For 11 crystals of space group Pmm2 that contain lead, the table gives the lattice parameter a, formation energy and band gap that GPAW yields at the LDA level.

```
crystal,a (Å),formation energy (eV/atom),band gap (eV)
Ge7Pb,4.050,0.11,0.0
SnPbTeS,4.248,-0.36,0.0
SiSnPbC,3.773,0.88,0.0
SrPbPI,4.172,-0.68,0.0
HfTiPb2O6,3.979,-2.71,2.2
SiGe2Pb,4.114,0.23,0.0
Cu3Ag3Pb2,4.383,0.16,0.0
Zr2SnPbO6,4.023,-2.79,1.5
Ge3SnPb4,4.337,0.22,0.0
TiSnPb2O6,3.954,-2.16,2.4
ZrTiPb2O6,3.963,-2.71,2.2
```

The formation energy reaches its maximum for SiSnPbC (0.88 eV/atom) and its minimum for Zr2SnPbO6 (-2.79 eV/atom). Where the band gap is larger, the formation energy is usually lower. One exception involves TiSnPb2O6 and Zr2SnPbO6. The band gap of TiSnPb2O6 is larger (2.4 eV against 1.5 eV), but its formation energy is higher (-2.16 eV/atom against -2.79 eV/atom). The mean formation energy reaches -2.59 eV/atom among the 4 crystals that contain oxygen and 0.08 eV/atom among the rest.